## The maximum shift of a host atom and defect formation energy of point defects in crystals that contain aluminium

The table lists the maximum shift of a host atom and defect formation energy of 14 point defects in crystals that contain aluminium, calculated with PET-OMat-S in UPET 0.3.1.

```
crystal,crystal structure,defect,max. shift of a host atom (Å),defect formation energy (eV)
RbHf2AlS5O,Amm2,"Rb interstitial, cell of 31 atoms",2.670,-2.07
Al2GaN3,P3m1,"Al-on-Ga antisite, +2% biaxial strain in the (0001) plane, cell of 24 atoms",0.057,-1.81
Zr2AlC,P6_3/mmc,"Al interstitial, cell of 33 atoms",0.938,-0.77
AlRh,CsCl type,"Al vacancy, cell of 31 atoms",0.056,0.05
Ga3AlN4,P3m1,"Li interstitial, +3% biaxial strain in the (0001) plane, cell of 33 atoms",0.106,1.36
AlGa4Sb5,R3m,"Sb-on-Ga antisite (site 3 of 4), cell of 30 atoms",0.254,1.58
AlGa2As3,P-4m2,"Al interstitial, cell of 25 atoms",1.830,2.60
AlGa5As6,Pm,"As vacancy (site 4 of 6), cell of 23 atoms",0.530,2.88
Al2GaAs3,P3m1,"As vacancy (next to 1 Al and 3 Ga), cell of 23 atoms",0.504,3.06
Al3InN4,Pm,"N vacancy (site 3 of 4), cell of 31 atoms",0.308,3.23
AlP,zinc blende,"Al vacancy, cell of 53 atoms",0.044,3.86
LuAlNiRe,F-43m,"Al vacancy, cell of 31 atoms",0.121,4.58
Al4InN5,R-3m,"Al vacancy (site 2 of 2), cell of 39 atoms",0.091,7.29
AlGa2InO6,R3,"In vacancy, cell of 39 atoms",0.373,7.34
```

No clear connection between the maximum shift of a host atom and the defect formation energy can be read from this table. If we take only the 3 crystals that contain indium, the mean defect formation energy is 5.95 eV. The crystals outside this group give a mean of 1.39 eV. No crystal in the table has a defect formation energy above that of the In vacancy in AlGa2InO6, which is 7.34 eV, and none has one below that of the Rb interstitial in RbHf2AlS5O, which is −2.07 eV. Defect energies here are for neutral defects, with atoms exchanged with the pure elements.